**Single layers and their calculated electron affinity and ionisation energy**

Here we collect 9 single layers together with their electron affinity and ionisation energy. Every value was calculated with r2SCAN, using GPAW.

| crystal | electron affinity (eV) | ionisation energy (eV) |
|---|---|---|
| VCl3 | 6.1 | 6.634 |
| GeSnS4 | 5.6 | 6.848 |
| ZrMo2O8 | 5.5 | 9.184 |
| ZrHf2TiS8 | 5.5 | 6.619 |
| ZrPtSn2Se4S4 | 5.4 | 6.280 |
| BaIn2Te4 | 5.1 | 5.976 |
| HfS3 | 4.7 | 6.245 |
| AsTeCl | 3.9 | 6.072 |
| Ga3InTe4 | 3.9 | 5.558 |

The ionisation energy ranges from 5.558 eV for Ga3InTe4 up to 9.184 eV for ZrMo2O8. In most of the table, the ionisation energy grows with the electron affinity, so that a larger electron affinity tends to come with a higher ionisation energy. VCl3 and ZrMo2O8 go against the tendency. Although the electron affinity of VCl3 is larger (6.1 eV versus 5.5 eV), its ionisation energy is lower than that of ZrMo2O8 (6.634 eV versus 9.184 eV). If we take the 3 crystals that contain zirconium, their ionisation energy averages 7.361 eV. For the rest of the table the average is 6.222 eV.